# Computed formation energy and maximum atomic spin moment of crystals of three elements

For 10 crystals of three elements, we calculated the formation energy and maximum atomic spin moment with PBE in VASP 6.6.1, and the results are collected below.

| crystal | structure | formation energy (eV/atom) | max. spin moment of an atom (μB) |
|---|---|---|---|
| Co6Mo6B | Fd-3m | -0.063 | 0.22 |
| Hf9CoRe4 | P6_3/mmc | -0.348 | 0.00 |
| Zr3HfCo2 | Fd-3m | -0.227 | 0.00 |
| MnFePt | Fmm2 | -0.117 | 2.59 |
| LuV4Si2 | P4_2/mnm | -0.394 | 0.00 |
| Y3Mn6Pb5 | Immm | 0.050 | 2.84 |
| Ca3Ni7Si4 | Pnnm | -0.413 | 0.00 |
| Mn3Ga7Ni2 | C2/c | -0.086 | 3.22 |
| CrCo6Ge6 | P6/mmm | -0.153 | 3.26 |
| Al3Co2Sn | Fd-3m | -0.220 | 0.00 |

The mean maximum atomic spin moment is 2.88 μB for the 3 crystals that contain manganese and 0.50 μB for all the others. Crystals with a higher formation energy mostly show a larger maximum atomic spin moment as well, with some exceptions. One exception is Co6Mo6B against CrCo6Ge6: Co6Mo6B has the higher formation energy (-0.063 eV/atom against -0.153 eV/atom), yet its maximum atomic spin moment is smaller, at 0.22 μB compared with 3.26 μB.